## Calculated maximum atomic spin moment and density of states near the Fermi level of point defects in crystals that contain aluminium

The table below lists 11 point defects in crystals that contain aluminium with their maximum atomic spin moment and density of states near the Fermi level, all calculated with PBEsol in VASP.

\begin{tabular}{lrrrr}
\hline
crystal & crystal structure & defect & max. spin moment of an atom (μB) & DOS within 0.4 eV of the Fermi level (states/eV per atom) \\
\hline
AlRu & CsCl type & 25\% Gd & 6.84 & 0.537 \\
AlInFe6C2 & Fm-3m & 8.33\% Hf & 1.77 & 0.990 \\
Al2CoAg & P4/mmm & 12.5\% Ni, −3\% biaxial strain in the (001) plane & 0.38 & 0.409 \\
MnAlCo2 & Heusler & 25\% Ni & 2.85 & 0.516 \\
CeAl2 & cubic Laves & 25\% Zr & 0.70 & 1.533 \\
AlPt & P2\_13 & 3.12\% Mn & 3.24 & 0.213 \\
MnAlFeAu & F-43m & Au vacancy, cell of 31 atoms & 3.09 & 0.715 \\
AlCo2Ni & I4/mmm & Pt-doped, cell of 32 atoms & 1.15 & 1.174 \\
EuAl9CoPd & P-6m2 & Al vacancy (2-fold site), cell of 23 atoms & 6.59 & 0.528 \\
MnAlGe & P4/nmm & 12.5\% Mg & 2.11 & 0.483 \\
Al2CoIr & P4/mmm & Ir-on-Co antisite, cell of 32 atoms & 0.28 & 0.299 \\
\hline
\end{tabular}

For this set, knowing the maximum atomic spin moment tells you little about the density of states near the Fermi level. AlPt with 3.12% Mn sits at the low end with a density of states near the Fermi level of 0.213 states/eV per atom, and CeAl2 with 25% Zr at the high end with 1.533 states/eV per atom.